We calculated the gap between filled and empty levels and maximum atomic spin moment of 10 point defects in crystals that contain sulfur. The method was r2SCAN. The program was the unnamed code. The results are collected in the table below. Keep in mind how the structures were prepared. They were relaxed earlier with r2SCAN+rVV10.

| crystal | crystal structure | defect | gap between filled and empty levels (eV) | max. spin moment of an atom (μB) |
|---|---|---|---|---|
| ZrS2 | CdI2 type | Mo-doped, cell of 27 atoms | 0.000 | 1.482 |
| CrSBr | Pmmn | S vacancy, cell of 35 atoms | 0.030 | 3.099 |
| SiS2 | Ibam | Fe-doped, cell of 48 atoms | 0.507 | 3.164 |
| Sb2S3 | Pnma | Ni-doped, cell of 40 atoms | 0.362 | 0.712 |
| HfS2 | CdI2 type | Re-doped, cell of 27 atoms | 0.876 | 1.895 |
| SnS2 | P6_3mc | Mo-doped, cell of 24 atoms | 0.076 | 1.367 |
| PdSeS | P2_1/c | N-doped, cell of 24 atoms | 0.034 | 0.344 |
| Ge3SnSe3S | Pm | Ga-doped, cell of 32 atoms | 0.381 | 0.187 |
| PdGeS3 | C2/m | Bi-doped, cell of 30 atoms | 0.261 | 0.256 |
| Mo4Te4Se3S | P3m1 | Mo-on-Se antisite (site 3 of 3), cell of 48 atoms | 0.000 | 1.437 |

Next, compare the gap between filled and empty levels with the maximum atomic spin moment. In this table, the two show no clear relation. Let us start with the maximum atomic spin moment. Fe-doped SiS2 has the largest maximum atomic spin moment in the table, at 3.164 μB. Ga-doped Ge3SnSe3S has the smallest, at 0.187 μB.